Below you'll find ionisation energy, minimum direct gap and electron affinity for 8 films with (110) faces. These are calculated values. I used VASP with BLYP. The structures were relaxed with PBEsol before these calculations.

| crystal | crystal structure | film | ionisation energy (eV) | minimum direct gap (eV) | electron affinity (eV) |
|---|---|---|---|---|---|
| BeSnP2(110) | I-42d | 9.5 Å | 5.02 | 0.8 | 4.5 |
| Al2SbAs(110) | – | 8 Å, Sb at the surface | 4.49 | 1.1 | 3.8 |
| HfPtSn2Te8(110) | – | 11 Å, Hf at the surface | 4.62 | 0.3 | 4.3 |
| GaAlN2(110) | P4/mmm | 18.6 Å | 4.22 | 1.4 | 3.5 |
| AlAs(110) | – | 8 Å, As at the surface | 5.16 | 1.8 | 3.9 |
| ScPdSb(110) | half-Heusler | 4.4 Å | 3.72 | 0.5 | 3.3 |
| Ge(110) | diamond | 8.0 Å, H-capped | 4.27 | 1.3 | 3.4 |
| Al2AsP(110) | – | 8 Å, P at the surface | 5.31 | 1.8 | 3.9 |

Of all these crystals, BeSnP2(110) has the largest electron affinity and ScPdSb(110) the smallest. The values are 4.5 eV and 3.3 eV. If you sort by ionisation energy, the electron affinity mostly rises along with it. A higher ionisation energy tends to mean a larger electron affinity. It doesn't hold for every pair. Al2AsP(110) has an ionisation energy of 5.31 eV and BeSnP2(110) one of 5.02 eV. Still, the electron affinity of Al2AsP(110) (3.9 eV) is smaller than that of BeSnP2(110) (4.5 eV).